### Crystals of space group P2 that contain tin and their calculated density, formation energy and mean nearest-neighbour distance

Listed here are 8 crystals of space group P2 that contain tin together with their density, formation energy and mean nearest-neighbour distance, which were computed with PET-MAD-S 1.6 using UPET. The mean atomic mass is fixed by the formula of each crystal and is therefore not a calculated quantity.

```
crystal,density (g/cm³),mean atomic mass (u),formation energy (eV/atom),mean nearest-neighbour distance (Å)
AuPdSn6Bi2,9.12,143,-0.0299,2.85
Sn2Pb,8.40,148,0.1198,3.08
InSn2,7.12,117,0.0907,3.03
Sn2Sb,7.08,120,0.1357,3.06
GaSn2,6.90,102,0.1515,2.87
GeSn,6.80,96,0.2861,2.78
Si4GeSn3,4.39,68,0.1409,2.49
Si10GeSn5,4.01,59,0.1329,2.46
```

The formation energy and the density tend to move in opposite directions: where the formation energy is higher, the density is mostly lower. This is not without exceptions. GaSn2, whose formation energy of 0.1515 eV/atom is higher than that of Si10GeSn5 (0.1329 eV/atom), has a density of 6.90 g/cm³, which is higher than the 4.01 g/cm³ of Si10GeSn5. Taken separately, the 3 crystals that contain germanium average 0.1866 eV/atom in formation energy, and the rest average 0.0936 eV/atom. Of all the crystals in the table, GeSn shows the highest formation energy (0.2861 eV/atom) and AuPdSn6Bi2 the lowest (−0.0299 eV/atom).